**Point defects in crystals that contain calcium, calculated distance to the site's neighbours and substitution energy**

The 15 point defects in crystals that contain calcium in the table come with their distance to the site's neighbours and substitution energy. These are PBEsol results from VASP.

| crystal | crystal structure | defect | mean distance to neighbours (Å) | substitution energy (eV) |
|---|---|---|---|---|
| CaCu5 | P6/mmm | Y-doped, cell of 36 atoms | 3.09 | −0.415 |
| CaBr2 | Pnnm | I-doped, cell of 24 atoms | 3.06 | 0.645 |
| CaAl2 | cubic Laves | In-doped, cell of 24 atoms | 2.89 | −0.010 |
| Ca3PI3 | I4_132 | Te-doped, cell of 28 atoms | 3.09 | 2.185 |
| CaSi2 | R-3m | As-doped, cell of 48 atoms | 2.47 | −0.244 |
| Ca6Pb2SeN | Fm-3m | P-doped, cell of 40 atoms | 2.70 | 1.677 |
| CaHF | half-Heusler | Y-doped, cell of 24 atoms | 2.30 | 1.185 |
| CaCdAu2 | Heusler | Zn-doped, cell of 32 atoms | 2.99 | 0.658 |
| CaN2 | I4/mmm | Hf-doped, cell of 24 atoms | 2.40 | −0.481 |
| CaMgZn4As4 | P2/m | Lu-doped, cell of 40 atoms | 2.87 | 0.502 |
| CaNi2 | cubic Laves | Cd-doped, cell of 24 atoms | 2.90 | 0.065 |
| Ba2CaWO6 | I4/m | La-doped, cell of 30 atoms | 2.90 | 0.041 |
| CaZn2P2 | P-3m1 | Te-doped, cell of 30 atoms | 2.76 | 0.971 |
| CaMg2Bi2 | P-3m1 | In-doped, cell of 30 atoms | 3.02 | 1.178 |
| CaCuSb | P6_3/mmc | Sn-doped, cell of 24 atoms | 2.55 | 0.690 |

The table shows no clear link between distance to the site's neighbours and substitution energy. Of all entries, Te-doped Ca3PI3 has the highest substitution energy, 2.185 eV. Hf-doped CaN2 has the lowest one, −0.481 eV. The distance to the site's neighbours of I-doped CaBr2 (3.06 Å) is close to that of Te-doped Ca3PI3 (3.09 Å). The substitution energy, however, is 0.645 eV for I-doped CaBr2 and 2.185 eV for Te-doped Ca3PI3. All defects here carry no charge. The energies assume atoms are exchanged with the pure elements.